For 7 crystals of space group Pmm2, I ran SevenNet-0 calculations in SevenNet and collected the bulk modulus and estimated Vickers hardness in the table below.

| crystal | bulk modulus (GPa) | estimated Vickers hardness (GPa) |
|---|---|---|
| GaB3As4 | 100 | 6.6 |
| AlGaPN | 87 | 5.4 |
| Si5Ge6Sn | 67 | 3.8 |
| Al5InAs6 | 62 | 4.4 |
| AlGaSbP | 59 | 3.3 |
| In2AsP | 49 | 3.4 |
| AlGa2InSb4 | 41 | 2.2 |

The extremes of the bulk modulus are GaB3As4 at 100 GPa and AlGa2InSb4 at 41 GPa. There is a tendency for the bulk modulus to be higher where the estimated Vickers hardness is higher. Al5InAs6 has a higher estimated Vickers hardness than Si5Ge6Sn (4.4 GPa vs. 3.8 GPa), yet the bulk modulus of Al5InAs6 is lower: 62 GPa vs. 67 GPa. The 3 crystals that contain indium have a mean bulk modulus of 51 GPa, against 78 GPa for the rest.